I ran PBEsol calculations in VASP for 9 films that contain sulfur and collected their surface energy, electron affinity, ionisation energy and band gap in the table below.

| crystal | crystal structure | film | surface energy (J/m²) | electron affinity (eV) | ionisation energy (eV) | band gap (eV) |
|---|---|---|---|---|---|---|
| TiCdCu2S4(100) | I-42m | 13.6 Å | 0.77 | 5.68 | 6.250 | 0.57 |
| AgGaS2(110) | I-42d | 10.0 Å | 0.42 | 4.28 | 5.962 | 1.69 |
| Cd5SeS4(11-20) | R3m | 6.2 Å | 0.43 | 4.13 | 5.818 | 1.69 |
| PbS(11-20) | P6_3mc | 8.2 Å | 0.35 | 3.62 | 4.487 | 0.86 |
| CdPbTeS(11-20) | R3m | 4.2 Å | 0.19 | 3.52 | 5.107 | 1.58 |
| Zn5SeS4(11-20) | R3m | 5.7 Å | 0.50 | 3.51 | 6.019 | 2.51 |
| KMnCuS2(100) | I-4m2 | 7.8 Å | 0.52 | 3.29 | 3.554 | 0.27 |
| Cs2S3(100) | Cmc2_1 | 15.1 Å | 0.18 | 2.84 | 4.277 | 1.43 |
| BaSrZn2S2O2(010) | Amm2 | 7.7 Å | 0.79 | 2.68 | 4.667 | 1.99 |

Crystals with a larger electron affinity tend to have a higher ionisation energy as well, though not in every case. One exception is Cd5SeS4(11-20): its electron affinity is larger than that of Zn5SeS4(11-20) (4.13 eV against 3.51 eV), yet its ionisation energy is lower (5.818 eV against 6.019 eV). I split the table into the 3 crystals that contain cadmium and the remainder. The mean ionisation energy is 5.725 eV in the first group and 4.828 eV in the second.